On the electron affinity, ionisation energy and band gap of films with (010) faces

LDA calculations in VASP give the electron affinity, ionisation energy and band gap shown below for 10 films with (010) faces. Relaxation of the structures was done earlier with PBE.

| crystal | crystal structure | film | electron affinity (eV) | ionisation energy (eV) | band gap (eV) |
|---|---|---|---|---|---|
| Cd4SeS3(010) | Cm | 4.2 Å | 4.143 | 6.322 | 2.18 |
| ScInS3(010) | Cm | 7.6 Å | 5.212 | 6.582 | 1.37 |
| Zn2CdSe2S(010) | Cm | 8.1 Å | 4.412 | 6.028 | 1.62 |
| SiO2(010) | Cc | 4.4 Å | 3.289 | 8.574 | 5.28 |
| MgSn2O3(010) | P2_1/m | 6.0 Å | 3.438 | 4.861 | 1.42 |
| ZrHfO4(010) | Cmmm | 10.4 Å | 4.674 | 7.291 | 2.62 |
| TiO2(010) | Pnma | 7.5 Å | 4.917 | 8.031 | 3.11 |
| ZrO2(010) | P2_1/c | 10.5 Å | 1.860 | 3.980 | 2.12 |
| AlH3(010) | Pnnm | 11.1 Å | 3.708 | 6.272 | 2.56 |
| HfTiO4(010) | P2_1/c | 9.5 Å | 5.063 | 7.889 | 2.83 |

Of all entries, SiO2(010) has the largest band gap, at 5.28 eV, and ScInS3(010) the smallest, at 1.37 eV. Crystals whose band gap is larger tend to have a higher ionisation energy as well.

Compared with ScInS3(010), ZrO2(010) has a larger band gap (2.12 eV, 1.37 eV) and still a lower ionisation energy (3.980 eV, 6.582 eV). For the 3 entries that contain sulfur, the mean band gap comes to 1.72 eV, compared with 2.85 eV for the rest.